**Results for point defects in crystals that contain nitrogen: maximum gap near the Fermi level and change in volume per atom**

For each of 16 point defects in crystals that contain nitrogen, the table lists the maximum gap near the Fermi level and change in volume per atom. These are computed values, obtained with PBEsol as implemented in the unnamed code.

```
crystal    crystal structure                      defect  max. gap near the Fermi level (eV)  change in volume (%)
ZnAlNO                Pca2_1  As-doped, cell of 32 atoms                               1.408                  5.02
CuPN2                  I-42d  Sb-doped, cell of 40 atoms                               1.048                  3.47
AlGa2N3                 Imm2                      10% Sn                               1.985                  2.96
SiC2N4                 Pn-3m  Ge-doped, cell of 56 atoms                               2.644                  2.24
GaInN2                    Cm  Sn-doped, cell of 36 atoms                               0.222                  2.24
Si3N4                  Fd-3m                     12.5% C                               1.888                  2.23
Ge3N4                  Fd-3m                     12.5% C                               1.262                  1.88
TiSiN2O                   Cc  Al-doped, cell of 30 atoms                               2.567                  1.76
Y2Sc2InN5                R3m   C-doped, cell of 30 atoms                               0.311                  0.77
ScAl2N3               P6_3mc                     4.17% C                               2.038                  0.55
AlN              zinc blende  Mn-doped, cell of 54 atoms                               1.003                  0.29
Ga3AlN4                   Cm  Fe-doped, cell of 32 atoms                               0.609                  0.10
YSc3AlN5                  Cm  Mg-doped, cell of 30 atoms                               0.415                 −0.31
Sc2GaN3               Cmc2_1  Mg-doped, cell of 36 atoms                               1.217                 −0.34
ScN              zinc blende  Al-doped, cell of 32 atoms                               2.258                 −1.75
ScInN2                  P3m1                      25% Ti                               1.063                 −8.54
```

Sorting the crystals by maximum gap near the Fermi level does not bring the change in volume per atom into any recognisable order. The 3 crystals that contain silicon have a mean maximum gap near the Fermi level of 2.366 eV. For the others, the mean is 1.141 eV.